The following values of band gaps were obtained from PBE calculations in GPAW for 18 crystals of space group P31m. Prior to the calculations, each crystal structure had been relaxed with PBEsol. The mean atomic mass is given by the formula of each crystal and does not come from the calculations.

```
crystal,mean atomic mass (u),band gap (eV)
PtBi2,204.3,0.000
PdBi2,174.8,0.000
NiBi2,158.9,0.000
Hg6Te3SeS2,144.1,0.000
Pb3SeS2,127.4,1.168
AlGa5Sb6,92.2,0.193
AlGa2In3Sb3As3,91.7,0.000
Hf3WMo2C3N3,82.4,0.000
Zn6Te3SeS2,76.5,0.418
Al3In3SbAs3P2,69.5,0.820
Ga3InBi2N6,68.8,0.000
AlGa5As6,68.8,0.697
Ga2InCu3Se3S3,64.8,0.000
Ga6AsN5,46.9,1.043
Ga5InN6,45.6,1.502
Mg3TeS2,44.1,2.321
MgZn5O6,37.3,1.186
Mg3SeS2,36.0,3.163
```

As a general tendency, the mean atomic mass is lower where the band gap is larger. One exception concerns Pb3SeS2 and Ga2InCu3Se3S3. The band gap is larger for Pb3SeS2 (1.168 eV) than for Ga2InCu3Se3S3 (0.000 eV), while the mean atomic mass of Pb3SeS2, at 127.4 u, is higher than that of Ga2InCu3Se3S3, at 64.8 u.